Each row is one of 14 crystals of space group Pmm2 that contain oxygen. The columns hold the density, band gap and mean nearest-neighbour distance. We calculated them in the unnamed code with r2SCAN.

| crystal | density (g/cm³) | band gap (eV) | mean nearest-neighbour distance (Å) |
|---|---|---|---|
| ZrHf3O8 | 9.373 | 5.016 | 2.0615 |
| NbAlPb2O6 | 8.481 | 2.063 | 2.0223 |
| ZrSnPb2O6 | 8.437 | 2.802 | 2.1280 |
| ZrHf2GeO8 | 8.220 | 1.604 | 1.9990 |
| Ba2TaBiO6 | 7.149 | 2.200 | 2.1267 |
| Ta2NbSbO10 | 7.034 | 1.534 | 1.9299 |
| BaTi2PbO6 | 6.862 | 2.452 | 2.0302 |
| Ta2NbPO10 | 6.693 | 0.806 | 1.8001 |
| Sr2TaBiO6 | 6.540 | 2.090 | 2.0899 |
| Ca2TaBiO6 | 5.730 | 1.835 | 2.0480 |
| KLaZr2O6 | 5.335 | 3.767 | 2.1904 |
| Sr2ZrTiO6 | 5.133 | 2.966 | 2.0865 |
| MgZn2O3 | 4.763 | 1.851 | 1.9672 |
| Ca2TiSnO6 | 4.549 | 3.361 | 2.0160 |

Compare the mean nearest-neighbour distance with the band gap. On the whole, a larger mean nearest-neighbour distance comes with a larger band gap. Sr2TaBiO6 and Ca2TiSnO6 break the pattern. Sr2TaBiO6 has the larger mean nearest-neighbour distance, at 2.0899 Å against 2.0160 Å. Its band gap, 2.090 eV, is smaller than the 3.361 eV of Ca2TiSnO6.